This section reports the volume per atom, elastic constant C33, formation energy and elastic constant C12 of 17 crystals of two elements. The values were calculated with UPET 0.3.1, using PET-OMAD-S.

| crystal | volume per atom (Å³) | C33 (GPa) | formation energy (eV/atom) | C12 (GPa) |
|---|---|---|---|---|
| TiS (WC type) | 14.31 | 338.78 | -1.659 | 66 |
| Hf2Si (I4/mcm) | 18.22 | 203.15 | -0.797 | 82 |
| In2S3 (R-3c) | 21.98 | 107.84 | -0.576 | 70 |
| WSi2 (I4/mmm) | 13.38 | 519.43 | -0.445 | 121 |
| NbRh (P4/mmm) | 15.31 | 349.52 | -0.420 | 99 |
| LaAu3 (P4/mmm) | 21.84 | 149.90 | -0.397 | 123 |
| NbTe4 (P4/mcc) | 28.71 | 77.53 | -0.336 | 1 |
| KN3 (R-3m) | 20.27 | 44.24 | -0.254 | 8 |
| WC (WC type) | 10.32 | 844.91 | -0.236 | 191 |
| NaN3 (R-3m) | 14.65 | 88.29 | -0.198 | 11 |
| InAu2 (P6_3/mmc) | 18.66 | 165.16 | -0.099 | 142 |
| NbW4 (R-3m) | 16.03 | 400.23 | -0.034 | 196 |
| Nb3W (R-3m) | 16.99 | 223.25 | -0.005 | 154 |
| TaCu (P4/mmm) | 14.50 | 258.07 | 0.087 | 163 |
| Mg2Ag (P6_3/mmc) | 20.18 | 70.24 | 0.172 | 28 |
| SiPb9 (R3m) | 38.98 | 51.66 | 0.317 | 25 |
| CuRe (P4/mmm) | 13.12 | 321.32 | 0.361 | 284 |

The elastic constants C12 range from 1 GPa for NbTe4 to 284 GPa for CuRe. A broad positive relation between elastic constant C12 and elastic constant C33 is observed: a higher elastic constant C12 mostly goes with a higher elastic constant C33. Compare LaAu3 and TiS: the elastic constant C12 is higher for LaAu3 (123 GPa against 66 GPa), whereas the elastic constant C33 of LaAu3 is lower (149.90 GPa against 338.78 GPa). This does not follow the tendency. Nb3W and NbRh likewise depart from the tendency. The elastic constant C12 of Nb3W is higher (154 GPa versus 99 GPa), but its elastic constant C33 of 223.25 GPa is lower than the 349.52 GPa obtained for NbRh. For WSi2 and LaAu3, the elastic constants C12 agree closely (121 GPa and 123 GPa), while the elastic constant C33 is 519.43 GPa for the first and 149.90 GPa for the second.